Mean nearest-neighbour distance and density of crystals of space group P-31m

Below are 12 crystals of space group P-31m. The mean nearest-neighbour distance and density in the table come from PET-MAD-S 1.6+D3(BJ) calculations run in UPET. The mean atomic mass is given by the composition, so it does not come out of the calculations.

```
crystal   mean nearest-neighbour distance (Å)  mean atomic mass (u)  density (g/cm³)
CaLiAlF6                                1.922                 20.89             2.98
Li2ZrF6                                 1.994                 24.34             3.74
MgSn2Br6                                2.756                 82.35             4.41
Zr2PtS6                                 2.452                 63.32             4.81
MgPb2Br6                                2.773                102.01             5.29
SrRu2O6                                 1.993                 42.86             5.30
BiI3                                    3.089                147.42             5.79
CdAs2O6                                 1.884                 39.81             6.03
Pt2SnS6                                 2.411                 77.91             6.35
GeBiTe3                                 2.672                132.88             6.63
ZrHf2Se6                                2.667                102.45             6.75
SrBi2O6                                 2.157                 66.84             7.02
```

There is a tendency for the mean nearest-neighbour distance to be larger where the mean atomic mass is higher. The trend breaks for GeBiTe3 and MgPb2Br6. Although GeBiTe3 has the higher mean atomic mass of the two (132.88 u and 102.01 u), its mean nearest-neighbour distance is smaller, at 2.672 Å against 2.773 Å.

The same happens with ZrHf2Se6 and MgSn2Br6. Although ZrHf2Se6 has the higher mean atomic mass, 102.45 u against 82.35 u, its mean nearest-neighbour distance of 2.667 Å is smaller than that of MgSn2Br6, which is 2.756 Å. The extremes of the mean nearest-neighbour distance are BiI3 at 3.089 Å and CdAs2O6 at 1.884 Å.